The table below lists electron affinity and minimum direct gap for 8 films that contain silicon, calculated with LDA in GPAW. Geometries come from an earlier relaxation with PBE.

```
crystal,crystal structure,film,electron affinity (eV),minimum direct gap (eV)
SiSn(100),Pmma,"6.3 Å, H-capped",3.4,1.39
SiGe(010),Amm2,"13.9 Å, H-capped",3.8,0.78
Si3N4(0001),P6_3/m,5.9 Å,4.2,2.24
SiO2(110),rutile,15.0 Å,4.4,3.79
Si4GeC(010),Cm,3.6 Å,4.4,1.21
HfSiO4(110),F-43m,11.7 Å,5.0,0.82
Si2GeN4(010),P2_1/m,7.5 Å,5.2,0.89
SiGeO4(100),P-42_1m,6.5 Å,5.8,2.76
```

Electron affinity does not follow minimum direct gap in any clear way across this table. The 3 crystals that contain oxygen have a mean minimum direct gap of 2.46 eV. The others average 1.30 eV.